**Films that contain oxygen and their computed minimum direct gap and ionisation energy**

Here we gather the calculated minimum direct gap and ionisation energy of 17 films that contain oxygen. Every value was obtained with vdW-DF-C09 using SIESTA. The structures used here were not relaxed with the same method but had been relaxed beforehand with PBEsol.

| crystal | crystal structure | film | minimum direct gap (eV) | ionisation energy (eV) |
|---|---|---|---|---|
| SiGeO4(100) | P-42_1m | 6.5 Å | 2.88 | 8.49 |
| LiTaO3(11-20) | R3c | 7.7 Å | 3.05 | 7.03 |
| ScAlO3(11-20) | R3c | 7.6 Å | 3.71 | 6.64 |
| LiIO3(10-10) | P6_3 | 14.0 Å | 3.47 | 6.36 |
| GaInO3(0001) | R-3 | 18.8 Å | 1.68 | 6.33 |
| LiHC2O2(010) | P-1 | 9.4 Å | 2.99 | 6.21 |
| TiO2(001) | I4_1/amd | 9.6 Å | 1.81 | 6.11 |
| TaNbO5(010) | Cm | 5.8 Å | 2.42 | 6.03 |
| In2O3(100) | Pbcn | 8.0 Å | 1.21 | 5.91 |
| ZrHfO4(110) | I4_1/a | 7.1 Å | 3.55 | 5.86 |
| Ta2O5(010) | Pmmn | 6.5 Å | 2.85 | 5.42 |
| Cu2O(111) | Pn-3m | 4.9 Å | 0.88 | 5.42 |
| SrZnO2(001) | Pnma | 5.6 Å | 2.57 | 5.16 |
| SrHfO3(100) | I4/mcm | 5.7 Å | 4.05 | 5.10 |
| HfO2(001) | P4_2/mnm | 8.0 Å | 3.31 | 5.08 |
| Mg3ZnO4(11-20) | R-3m | 6.0 Å | 1.51 | 4.57 |
| BaZnO2(10-10) | P3_121 | 17.0 Å | 2.17 | 3.63 |

In this table, the minimum direct gap and the ionisation energy show no clear relation to each other. A close similarity in minimum direct gap does not guarantee one in ionisation energy. SiGeO4(100) (2.88 eV) and Ta2O5(010) (2.85 eV) are a case in point, with an ionisation energy of 8.49 eV and 5.42 eV. Grouping the table in two, the 3 crystals that contain zinc reach a mean ionisation energy of 4.45 eV, and the other crystals one of 6.14 eV. SiGeO4(100) stands out with an ionisation energy of 8.49 eV, the highest in the table, while the ionisation energy of BaZnO2(10-10), at 3.63 eV, is the lowest.